The table below lists the change in volume per atom and distance to the site's neighbours of 6 point defects in crystals that contain lead. All values were calculated with optB88-vdW in CP2K 2026.2.

| crystal | crystal structure | defect | change in volume (%) | mean distance to neighbours (Å) |
|---|---|---|---|---|
| PbSe | rock salt | I-doped, cell of 32 atoms | 1.820 | 3.347 |
| Pb2SeS | R-3m | Sb-doped, cell of 28 atoms | 0.312 | 3.146 |
| CdPbTeS | R3m | Bi-doped, cell of 28 atoms | 0.278 | 3.092 |
| In4PbTe3 | I4/mcm | 8.33% Br | −0.184 | 3.596 |
| SnPbTeS | R3m | As-doped, cell of 28 atoms | −1.313 | 3.090 |
| Si3Pb | P-4m2 | Al-doped, cell of 32 atoms | −1.878 | 2.459 |

A larger change in volume per atom usually goes together with a larger distance to the site's neighbours in this table. The tendency does not hold for Sb-doped Pb2SeS and In4PbTe3 with 8.33% Br: Sb-doped Pb2SeS has the larger change in volume per atom, 0.312 % against −0.184 %, but a smaller distance to the site's neighbours, 3.146 Å against 3.596 Å. The distance to the site's neighbours ranges from 2.459 Å for Al-doped Si3Pb to 3.596 Å for In4PbTe3 with 8.33% Br.